**Tabulated minimum direct gap and volume per atom of crystals of space group R3m**

Calculations with r2SCAN+rVV10, carried out in VASP, provide the minimum direct gap and volume per atom of the 10 crystals of space group R3m listed below. The mean atomic mass is not a calculated result. It follows directly from the chemical formula.

| crystal | mean atomic mass (u) | minimum direct gap (eV) | volume per atom (Å³) |
|---|---|---|---|
| ScGaN2 | 35.67 | 2.640 | 12.9 |
| CaZnO2 | 34.36 | 1.993 | 14.5 |
| PbZrO3 | 69.28 | 3.469 | 14.6 |
| GaAlP2 | 39.66 | 2.304 | 20.2 |
| GaAlAs2 | 61.64 | 1.354 | 22.7 |
| WTeSe | 130.14 | 1.470 | 23.1 |
| Al2SeS | 41.25 | 2.818 | 23.3 |
| GaSe | 74.35 | 1.404 | 24.6 |
| GeTe | 100.11 | 0.724 | 27.2 |
| GaAlSb2 | 85.06 | 0.664 | 29.0 |

Of the crystals in the table, PbZrO3 has the largest minimum direct gap, at 3.469 eV, and GaAlSb2 has the smallest, at 0.664 eV. A tendency is apparent: where the volume per atom is larger, the minimum direct gap is usually smaller. One exception is Al2SeS, compared with CaZnO2. Although the volume per atom of Al2SeS is larger (23.3 Å³ against 14.5 Å³), its minimum direct gap (2.818 eV) is larger than that of CaZnO2 (1.993 eV). Substituting one element by its heavier group neighbours lowers the minimum direct gap step by step (GaAlP2 2.304 eV, GaAlAs2 1.354 eV, GaAlSb2 0.664 eV).